## Calculated gap between filled and empty levels and maximum atomic spin moment across point defects in crystals that contain nitrogen

We run VASP with r2SCAN on 9 point defects in crystals that contain nitrogen and report their calculated gap between filled and empty levels and maximum atomic spin moment in the table. Before these calculations, we relax the crystal structures with PBEsol.

| crystal | crystal structure | defect | gap between filled and empty levels (eV) | max. spin moment of an atom (μB) |
|---|---|---|---|---|
| Si2GeN4 | Cc | Ge vacancy, cell of 27 atoms | 0.34 | 0.54 |
| Ca2BrN | R-3m | Br interstitial, +2.25% biaxial strain in the (0001) plane, cell of 29 atoms | 1.83 | 0.53 |
| Al5GaN6 | P31m | Al vacancy (site 2 of 2), cell of 35 atoms | 0.44 | 0.47 |
| Zr3N4 | I-43d | Zr vacancy, cell of 27 atoms | 0.00 | 0.41 |
| Si3N4 | P6_3/m | 6.25% C | 1.18 | 0.39 |
| Li3N | P6/mmm | Li vacancy (2-fold site), cell of 31 atoms | 0.27 | 0.35 |
| YAl2N3 | Cmc2_1 | 25% Zn | 0.00 | 0.21 |
| Mg2SiGeN4 | Pc | Ga-doped, cell of 32 atoms | 0.00 | 0.16 |
| Ge3N4 | P6_3/m | N vacancy (site 1 of 2), cell of 27 atoms | 0.00 | 0.14 |

Crystals with a larger gap between filled and empty levels mostly have a larger maximum atomic spin moment as well. One exception involves Si3N4 with 6.25% C and the Ge vacancy in Si2GeN4. The gap between filled and empty levels of Si3N4 with 6.25% C is larger (1.18 eV against 0.34 eV), but its maximum atomic spin moment is smaller (0.39 μB against 0.54 μB). A similar exception appears for the Li vacancy in Li3N and the Zr vacancy in Zr3N4: the gap between filled and empty levels of the Li vacancy in Li3N is larger than that of the Zr vacancy in Zr3N4 (0.27 eV against 0.00 eV), but the maximum atomic spin moment of the Li vacancy in Li3N is smaller (0.35 μB against 0.41 μB).